This table holds the minimum optical phonon frequency, formation energy and volume per atom of 12 crystals that contain aluminium. The numbers come from SevenNet-0 calculations run in SevenNet 0.13.0. The column with mean atomic mass is not a result of the calculations. It follows directly from the formula.

| crystal | structure | min. optical phonon at Γ (cm⁻¹) | mean atomic mass (u) | formation energy (eV/atom) | volume per atom (Å³) |
|---|---|---|---|---|---|
| YAl3Te4 | I422 | −79 | 85.0 | −0.4468 | 27.705 |
| LaAl3Au | I4mm | 62 | 83.4 | −0.6716 | 21.072 |
| AlGa3As2P2 | Cm | 72 | 56.0 | −0.4338 | 22.221 |
| HfAl2PbO6 | R32 | −231 | 53.6 | −2.5842 | 10.656 |
| Al2FeRu | P4/mmm | 138 | 52.7 | −0.5419 | 12.851 |
| Al3CuAg | P3m1 | 72 | 50.5 | −0.0869 | 16.607 |
| La2YAlO6 | P4/mmm | −280 | 49.0 | −3.0890 | 13.681 |
| La2AlGaO6 | C2/m | 47 | 47.1 | −3.0239 | 11.655 |
| NbAlC | P4/nmm | 110 | 44.0 | −0.3127 | 12.911 |
| Y2TiAlO6 | P4/mmm | −161 | 34.9 | −3.0709 | 11.090 |
| Al2GaInO6 | P-6m2 | −215 | 33.5 | −2.0470 | 11.178 |
| ErAlP2O8 | I-4m2 | −84 | 32.0 | −2.6934 | 10.741 |

Crystals with a higher minimum optical phonon frequency tend to have a higher formation energy as well. Take La2AlGaO6 and Al2GaInO6. The minimum optical phonon frequency of La2AlGaO6 is higher (47 cm⁻¹ vs. −215 cm⁻¹), but its formation energy is lower (−3.0239 eV/atom vs. −2.0470 eV/atom). This goes against the trend. Compare Al2FeRu with Al3CuAg as well. The minimum optical phonon frequency is 138 cm⁻¹ for Al2FeRu and 72 cm⁻¹ for Al3CuAg. So Al2FeRu has the higher minimum optical phonon frequency. But the formation energy of Al2FeRu (−0.5419 eV/atom) is lower than that of Al3CuAg (−0.0869 eV/atom). This is a further exception. La2YAlO6 has the lowest minimum optical phonon frequency of all entries. Al2FeRu has the highest minimum optical phonon frequency. In this table, imaginary phonon frequencies are listed as negative numbers. A single such frequency is enough to show that the structure is not stable in this form.